## Crystals that contain aluminium and their computed shear modulus, elastic constant C44, Poisson's ratio and formation energy

The values of shear modulus, elastic constant C44, Poisson's ratio and formation energy below were calculated, not measured. They cover 20 crystals that contain aluminium and were obtained with SevenNet-0 in SevenNet.

| crystal | structure | shear modulus (GPa) | C44 (GPa) | Poisson's ratio | formation energy (eV/atom) |
|---|---|---|---|---|---|
| Sc3AlO6 | R3 | 85 | 89 | 0.30 | -3.408 |
| Sr2NbAlO6 | P4/mmm | 98 | 96 | 0.25 | -2.934 |
| Mg4ScAlO7 | P6_3/mmc | 57 | 51 | 0.32 | -2.920 |
| Sc2AlRuO6 | R3 | 61 | 72 | 0.35 | -2.678 |
| AlInO3 | R3c | 81 | 72 | 0.28 | -2.255 |
| ScAlCu2O4 | P312 | 53 | 27 | 0.33 | -2.227 |
| AlInO3 | cubic perovskite | 69 | 75 | 0.34 | -1.889 |
| YAlN2 | P3m1 | 31 | 23 | 0.38 | -1.247 |
| ScAlInN3 | P3m1 | 70 | 77 | 0.33 | -0.862 |
| Al7Pt3 | Im-3m | 20 | 14 | 0.42 | -0.815 |
| Al5CoNi3Cu | P4mm | 35 | 48 | 0.39 | -0.583 |
| AlGa2P3 | I-4m2 | 28 | 35 | 0.33 | -0.501 |
| Zr10Al3Sn3 | P-62m | 31 | 30 | 0.35 | -0.484 |
| Al3NiCu | P3m1 | 34 | 29 | 0.38 | -0.434 |
| ZrMnAlCo | F-43m | 29 | 51 | 0.40 | -0.398 |
| AlFe | CsCl type | 91 | 138 | 0.29 | -0.370 |
| AlIn2As3 | P3m1 | 21 | 18 | 0.31 | -0.303 |
| AlCo2Mo | P4/mmm | 40 | 39 | 0.37 | -0.220 |
| Ti2AlCu | P3m1 | 18 | 25 | 0.42 | -0.147 |
| Al2In4Sb5P | P3m1 | 12 | 13 | 0.37 | -0.123 |

Sorting by the shear modulus roughly sorts the crystals by the elastic constant C44 as well, in the same direction. ScAlCu2O4 and ZrMnAlCo go against the tendency. The shear modulus is higher for ScAlCu2O4, at 53 GPa against 29 GPa. Its elastic constant C44 is still lower, at 27 GPa against 51 GPa.